# Table of calculated formation energy and net spin moment per atom for crystals of space group P2_1/c that contain germanium

Calculations with VASP 6.6.1 at the PBE+U level yielded the formation energy and net spin moment per atom reported below for 8 crystals of space group P2_1/c that contain germanium. The mean atomic mass given in the table follows from the composition alone and does not depend on the calculations.

| crystal | mean atomic mass (u) | formation energy (eV/atom) | net moment per atom (μB) |
|---|---|---|---|
| EuPt2Ge2 | 137.5 | −0.81 | 1.408 |
| V2FeGe2O8 | 33.2 | −2.18 | 0.000 |
| Mg3CoGe2O8 | 28.9 | −2.48 | 0.214 |
| FeNi3Ge2O8 | 36.1 | −1.68 | 0.000 |
| V3Ge2O8 | 32.8 | −2.27 | 0.538 |
| Mn3Ge2O8 | 33.7 | −2.04 | 1.000 |
| Mg3MnGe2O8 | 28.7 | −2.57 | 0.357 |
| Zn3FeGe2O8 | 37.5 | −1.87 | 0.286 |

No systematic connection between the net spin moment per atom and the mean atomic mass is apparent in these data. A mean net spin moment per atom of 0.095 μB is found for the 3 crystals that contain iron, against 0.703 μB for the remaining crystals.